**Films that contain selenium and their ionisation energy, electron affinity and band gap**

The table holds calculated ionisation energy, electron affinity and band gap. It covers 10 films that contain selenium. The calculations used LDA in GPAW 26.7.0. Before these calculations, the structures were relaxed with r2SCAN.

| crystal | crystal structure | film | ionisation energy (eV) | electron affinity (eV) | band gap (eV) |
|---|---|---|---|---|---|
| MgCd2Te2Se(11-20) | P3m1 | 4.5 Å | 5.891 | 3.71 | 2.2 |
| Pb4Te2SeS(010) | C2/m | 8.8 Å | 4.772 | 3.74 | 1.0 |
| MgPbTeSe(11-20) | R3m | 8.5 Å | 5.283 | 3.80 | 1.5 |
| PbSe(001) | rock salt | 15.6 Å | 4.607 | 3.94 | 0.7 |
| Pb2TeSe(001) | C2/m | 7.3 Å | 4.224 | 3.95 | 0.3 |
| BiSeI(010) | Pnma | 4.2 Å | 6.276 | 4.33 | 1.9 |
| ZnSe(10-10) | P6_3mc | 6.9 Å | 5.941 | 4.39 | 1.5 |
| Cs2SeBr6(111) | Fm-3m | 12.3 Å | 6.352 | 4.48 | 1.9 |
| Ag4TeSe(010) | Pc | 8.7 Å | 5.107 | 4.58 | 0.5 |
| HgSe(110) | zinc blende | 6.5 Å | 5.519 | 4.91 | 0.6 |

The band gap and the ionisation energy tend to rise together. A larger band gap usually comes with a higher ionisation energy. Not every pair fits. For Pb4Te2SeS(010) the band gap is 1.0 eV and the ionisation energy is 4.772 eV. For HgSe(110) they are 0.6 eV and 5.519 eV. The ionisation energy of Pb4Te2SeS(010) is lower, although its band gap is larger. The tendency also fails for PbSe(001) compared with Ag4TeSe(010). PbSe(001) has the larger band gap (0.7 eV against 0.5 eV). Its ionisation energy is nevertheless lower (4.607 eV against 5.107 eV).